**Effective electron mass and band gap across crystals that contain oxygen**

We calculated effective electron mass and band gap for 6 crystals that contain oxygen with PBEsol, using VASP. The table gives the results.

| crystal | electron mass (mₑ) | band gap (eV) |
|---|---|---|
| BaTiPb2O6 (P4mm) | 0.25 | 0.295 |
| LuZr2AlO7 (Imma) | 0.41 | 1.046 |
| MgPbSb4O12 (P-31m) | 0.36 | 2.246 |
| LaNbO4 (Pmc2_1) | 1.94 | 2.746 |
| HfGeO4 (Fmmm) | 0.72 | 3.949 |
| Lu2ScAlO6 (R-3) | 0.53 | 4.183 |

In most cases, the effective electron mass increases as the band gap does. An exception: the band gap of Lu2ScAlO6 is larger than that of LaNbO4 (4.183 eV against 2.746 eV), whereas its effective electron mass is smaller (0.53 mₑ against 1.94 mₑ). The band gap is largest for Lu2ScAlO6, at 4.183 eV, and smallest for BaTiPb2O6, at 0.295 eV.

The band gaps here come from PBEsol, which usually gives smaller values than measurement.